# Table of maximum atomic spin moments for crystals of four elements

The maximum atomic spin moments of 8 crystals of four elements were calculated with optB86b-vdW, using VASP 6.6.1, and are given in the table. Geometries come from an earlier relaxation with PBE. The mean atomic mass column comes from the formula, not from the calculations.

| crystal | structure | mean atomic mass (u) | max. spin moment of an atom (μB) |
|---|---|---|---|
| TiTaAl4Co6 | Pmm2 | 58 | 0.6 |
| NbRuPb2O6 | P4/mmm | 70 | 0.8 |
| Li2FeOsN6 | R-3 | 34 | 1.1 |
| BaSrRu2O6 | P4/mmm | 52 | 1.2 |
| VFeNiGe | F-43m | 60 | 1.3 |
| LuMn6Ge2Sn4 | P6/mmm | 87 | 2.2 |
| FeNiPdPt | Pmmm | 104 | 3.2 |
| Ba2MnHgS4 | P4/mmm | 82 | 3.8 |

Maximum atomic spin moment spans from 0.6 μB for TiTaAl4Co6 to 3.8 μB for Ba2MnHgS4. A higher mean atomic mass generally goes with a larger maximum atomic spin moment here, though not in every case. Compare TiTaAl4Co6 and Li2FeOsN6. TiTaAl4Co6 has a higher mean atomic mass (58 u vs 34 u), but its maximum atomic spin moment is smaller: 0.6 μB vs 1.1 μB.